The maximum atomic spin moment and gap between filled and empty levels of 9 point defects in crystals that contain oxygen are tabulated below. I obtained them from calculations with r2SCAN, carried out in the unnamed plane-wave code.

```json
[
  {"crystal": "LaAlO3", "crystal structure": "Imma", "defect": "Zn-doped, cell of 40 atoms", "max. spin moment of an atom (μB)": 0.13, "gap between filled and empty levels (eV)": 0.00},
  {"crystal": "SiO2", "crystal structure": "P4_12_12", "defect": "H-doped, cell of 48 atoms", "max. spin moment of an atom (μB)": 0.14, "gap between filled and empty levels (eV)": 2.40},
  {"crystal": "PbTiO3", "crystal structure": "P4mm", "defect": "As-doped, cell of 40 atoms", "max. spin moment of an atom (μB)": 0.16, "gap between filled and empty levels (eV)": 0.72},
  {"crystal": "Sr3As2O8", "crystal structure": "R-3m", "defect": "Sn-doped, cell of 26 atoms", "max. spin moment of an atom (μB)": 0.30, "gap between filled and empty levels (eV)": 0.00},
  {"crystal": "CaMo2PbO8", "crystal structure": "I-4", "defect": "3.12% Cl", "max. spin moment of an atom (μB)": 0.40, "gap between filled and empty levels (eV)": 0.99},
  {"crystal": "LiNbO3", "crystal structure": "R3c", "defect": "Nb-on-Li antisite, cell of 40 atoms", "max. spin moment of an atom (μB)": 0.53, "gap between filled and empty levels (eV)": 0.45},
  {"crystal": "ZrTiPb2O6", "crystal structure": "P4mm", "defect": "middle pair of Cl dopants, cell of 30 atoms", "max. spin moment of an atom (μB)": 0.64, "gap between filled and empty levels (eV)": 0.06},
  {"crystal": "ZrTiGe2O8", "crystal structure": "Immm", "defect": "Zr vacancy, cell of 47 atoms", "max. spin moment of an atom (μB)": 0.78, "gap between filled and empty levels (eV)": 0.00},
  {"crystal": "GeNi2O4", "crystal structure": "spinel", "defect": "Pb-doped, cell of 28 atoms", "max. spin moment of an atom (μB)": 1.66, "gap between filled and empty levels (eV)": 0.54}
]
```

Gap between filled and empty levels and maximum atomic spin moment do not appear to be related in any obvious way here.